## Calculated Poisson's ratio, mean nearest-neighbour distance and elastic constant C44 for a set of crystals of three elements

The table below lists the Poisson's ratio, mean nearest-neighbour distance and elastic constant C44 of 19 crystals of three elements, calculated with PET-MAD-S 1.6+D3(BJ) in UPET 0.3.1.

```
crystal,structure,Poisson's ratio,mean nearest-neighbour distance (Å),C44 (GPa)
KNaSe,P4/nmm,0.2868,3.06,9.17
Bi3SbSe6,R3m,0.2634,2.87,20.68
PTeI,P3m1,0.2495,2.79,11.46
Ga3In2Sb5,I-4m2,0.2783,2.69,32.09
ZrSiSe,P4/nmm,0.2130,2.68,87.92
Ga2InSb3,P3m1,0.2697,2.68,20.79
Hg3SeS2,R3,0.3949,2.57,9.78
MgSbSe3,R-3,0.2402,2.55,14.13
Al2TeSe,R3m,0.2316,2.55,8.60
MgZnSe2,P3m1,0.3274,2.47,17.25
Pt3SnS8,P-3m1,0.2296,2.40,19.98
Al3As2P,P3m1,0.2586,2.40,37.08
Ga3As2P,P3m1,0.2409,2.40,38.45
LiAsCl6,R-3,0.2464,2.31,11.31
SrZrO3,cubic perovskite,0.2525,2.24,75.87
Ba3WO6,R-3,0.3757,2.14,20.10
HfSnO4,P-42_1m,0.2928,2.06,105.54
PbTiO3,P4mm,0.2511,1.99,56.55
GaBN2,P-6m2,0.3993,1.69,3.02
```

Of all the crystals in the table, GaBN2 has the highest Poisson's ratio (0.3993) and ZrSiSe has the lowest Poisson's ratio (0.2130). Set against the Poisson's ratio, the elastic constant C44 of these crystals shows no evident trend. Compare PTeI (Poisson's ratio 0.2495, elastic constant C44 11.46 GPa) with SrZrO3 (Poisson's ratio 0.2525, elastic constant C44 75.87 GPa). The Poisson's ratio nearly agrees, while the elastic constant C44 does not.